## Table of shear modulus, Poisson's ratio and Debye temperature for crystals of space group P2_1/m

The shear modulus, Poisson's ratio and Debye temperature given below were computed for 8 crystals of space group P2_1/m at the PET-OMat-S level, with UPET 0.3.1 used for all runs.

```
crystal,shear modulus (GPa),Poisson's ratio,elastic Debye temperature (K)
Ni2SiGe,55.43,0.33,399.83
Hf2VN3,133.25,0.27,510.28
Ti2Ni2PtSi,46.97,0.37,325.27
Pd2SiGe,45.30,0.35,313.89
Ti2Ni2SiGe,80.28,0.28,492.92
HfTaSiGe,54.38,0.34,285.65
ScVB2,139.53,0.17,825.99
Pt2SiGe,50.21,0.35,264.14
```

The lowest Poisson's ratio is obtained for ScVB2 (0.17) and the highest Poisson's ratio for Ti2Ni2PtSi (0.37). Where a crystal has a higher Poisson's ratio than another, its shear modulus is in most cases lower. Exceptions exist, such as Ti2Ni2PtSi compared with Pd2SiGe. The Poisson's ratio of Ti2Ni2PtSi (0.37) is higher than that of Pd2SiGe (0.35), but its shear modulus (46.97 GPa) is higher than 45.30 GPa. Of the crystals listed, 5 contain germanium. Their mean Poisson's ratio is 0.33, against 0.27 for the remainder.